### Maximum atomic spin moment and distance to the site's neighbours of point defects in crystals that contain nitrogen

For 8 point defects in crystals that contain nitrogen, the maximum atomic spin moment and distance to the site's neighbours were calculated with PBE, using GPAW 26.7.0. The results are gathered in the table below.

```
crystal,crystal structure,defect,max. spin moment of an atom (μB),mean distance to neighbours (Å)
Al2InN3,Cmc2_1,"Hg-doped, cell of 36 atoms",0.151,2.32
Si2GeN4,Cc,"Bi-doped, cell of 28 atoms",0.131,2.17
AlIn2N3,P3m1,5.56% C,0.140,2.13
AlN,wurtzite,"C-doped, cell of 36 atoms",0.175,1.97
Si3Ge3N8,R3,"O-doped, cell of 28 atoms",0.189,1.93
Ge3N4,P31c,"C-doped, cell of 28 atoms",0.248,1.92
Si3N4,P31c,"O-doped, cell of 28 atoms",0.298,1.84
Si5GeN8,Pm,"C-doped, cell of 28 atoms",0.235,1.84
```

Crystals with a larger maximum atomic spin moment tend to have a smaller distance to the site's neighbours. Hg-doped Al2InN3 and Bi-doped Si2GeN4 are one example that goes against this tendency. Hg-doped Al2InN3 has the larger maximum atomic spin moment (0.151 μB against 0.131 μB), but its distance to the site's neighbours is larger: 2.32 Å against 2.17 Å. If we take the 3 crystals that contain aluminium, their mean maximum atomic spin moment is 0.155 μB. For the remaining crystals it is 0.220 μB.